The table lists 13 titanium-doped crystals that contain carbon with their substitution energy and density of states near the Fermi level. All values were calculated with r2SCAN in VASP 6.6.1.

```
crystal   crystal structure                      defect  substitution energy (eV)  DOS within 0.4 eV of the Fermi level (states/eV per atom)
W2C                   P-31m  Ti-doped, cell of 27 atoms                      −2.1                                                       0.49
TaC               rock salt  Ti-doped, cell of 54 atoms                      −1.2                                                       0.28
Ta4NbC5                C2/m  Ti-doped, cell of 30 atoms                      −1.0                                                       0.31
Ta2NbC3               P-3m1  Ti-doped, cell of 24 atoms                      −1.0                                                       0.32
TaNb2C3               P-3m1  Ti-doped, cell of 24 atoms                      −0.9                                                       0.33
Nb4Al2CN              P-3m1  Ti-doped, cell of 32 atoms                      −0.6                                                       0.32
Hf2CO                  R-3m  Ti-doped, cell of 28 atoms                       0.0                                                       0.27
Zr2TaC2N             I4/mmm  Ti-doped, cell of 30 atoms                       0.2                                                       0.28
ZrTa2C3               P-3m1  Ti-doped, cell of 24 atoms                       0.2                                                       0.30
HfNb3C4                R-3m  Ti-doped, cell of 32 atoms                       0.4                                                       0.32
Hf4C3N                Pm-3m  Ti-doped, cell of 32 atoms                       0.5                                                       0.18
Zr2CN                  R-3m  Ti-doped, cell of 28 atoms                       0.5                                                       0.25
Zr5C3N2                R-3m  Ti-doped, cell of 30 atoms                       0.6                                                       0.23
```

The substitution energy ranges from −2.1 eV for Ti-doped W2C to 0.6 eV for Ti-doped Zr5C3N2. Here density of states near the Fermi level and substitution energy mostly move in opposite directions. A higher density of states near the Fermi level usually comes with a lower substitution energy. Compare Ti-doped HfNb3C4 and Ti-doped TaC. Ti-doped HfNb3C4 has the higher density of states near the Fermi level, 0.32 states/eV per atom against 0.28 states/eV per atom. But its substitution energy, 0.4 eV, is higher than the −1.2 eV of Ti-doped TaC. 4 crystals in the table contain zirconium. Their mean substitution energy is 0.4 eV. The rest average −0.7 eV. All defects here are neutral. Atoms are exchanged with the pure elements when computing their energies.